### Crystals of space group P3m1: volume per atom, Debye temperature, longitudinal speed of sound and Poisson's ratio

Calculations with PBE, performed in VASP 6.6.1, provide the volume per atom, Debye temperature, longitudinal speed of sound and Poisson's ratio of 8 crystals of space group P3m1, which are shown in the table.

```
crystal	volume per atom (Å³)	elastic Debye temperature (K)	longitudinal speed of sound (km/s)	Poisson's ratio
GaBPN	12.02	744.71	8.468	0.20
CoNiPd	12.59	410.94	5.448	0.31
Ga3AlAs4	23.70	333.70	4.954	0.24
LuYO3	13.22	323.12	5.056	0.37
Ga2InAs2P	24.68	305.21	4.653	0.25
Ge2SnTe2Se	28.44	206.99	3.209	0.22
Mg3Te2Se	31.80	205.89	3.937	0.34
Cd2SeS	27.93	195.39	3.736	0.36
```

As a rule, though not without exceptions, the crystals whose volume per atom is larger are those whose longitudinal speed of sound is lower. A case that does not fit is that of Mg3Te2Se and Ge2SnTe2Se. The volume per atom is 31.80 Å³ for Mg3Te2Se and 28.44 Å³ for Ge2SnTe2Se, and the longitudinal speed of sound is 3.937 km/s and 3.209 km/s, so the crystal with the larger volume per atom here has the higher longitudinal speed of sound. The values of volume per atom span the interval between GaBPN, at 12.02 Å³, and Mg3Te2Se, at 31.80 Å³. If the table is divided into the 3 crystals that contain selenium and the others, the mean volume per atom of the two groups is 29.39 Å³ and 17.24 Å³ respectively.